# Crystals of three elements: volume per atom and density

Below are volume per atom and density of 11 crystals of three elements, calculated with optB86b-vdW+U using VASP 6.6.1. Mean atomic masses come straight from the formulas, not from the calculations.

<table>
<tr><th>crystal</th><th>structure</th><th>mean atomic mass (u)</th><th>volume per atom (Å³)</th><th>density (g/cm³)</th></tr>
<tr><td>SiGe6O8</td><td>F-43m</td><td>39</td><td>16.2</td><td>4.1</td></tr>
<tr><td>GaCuO2</td><td>P4mm</td><td>41</td><td>12.6</td><td>5.4</td></tr>
<tr><td>Mg2SeS</td><td>R3m</td><td>40</td><td>24.5</td><td>2.7</td></tr>
<tr><td>MgSnO2</td><td>P4mm</td><td>44</td><td>17.6</td><td>4.1</td></tr>
<tr><td>Hg2SeS</td><td>R3m</td><td>128</td><td>28.1</td><td>7.6</td></tr>
<tr><td>SiPb6O8</td><td>F-43m</td><td>93</td><td>19.8</td><td>7.8</td></tr>
<tr><td>CuScO2</td><td>P6_3/mmc</td><td>35</td><td>12.8</td><td>4.6</td></tr>
<tr><td>SiSn6O8</td><td>F-43m</td><td>58</td><td>18.4</td><td>5.2</td></tr>
<tr><td>GaInO2</td><td>P4mm</td><td>54</td><td>15.9</td><td>5.6</td></tr>
<tr><td>CdSnO2</td><td>P4mm</td><td>66</td><td>17.1</td><td>6.4</td></tr>
<tr><td>Cd2SeS</td><td>R3m</td><td>84</td><td>27.2</td><td>5.1</td></tr>
</table>

Hg2SeS and GaCuO2 mark the two ends of the range in volume per atom, with 28.1 Å³ and 12.6 Å³. As a rule, the entries with a larger volume per atom are also those with a higher mean atomic mass.

Mg2SeS and CdSnO2 go against this: Mg2SeS has the larger volume per atom of the two (24.5 Å³ against 17.1 Å³), yet its mean atomic mass is lower, 40 u against 66 u. The mean volume per atom is 26.6 Å³ among the 3 crystals that contain sulfur and 16.3 Å³ among the others.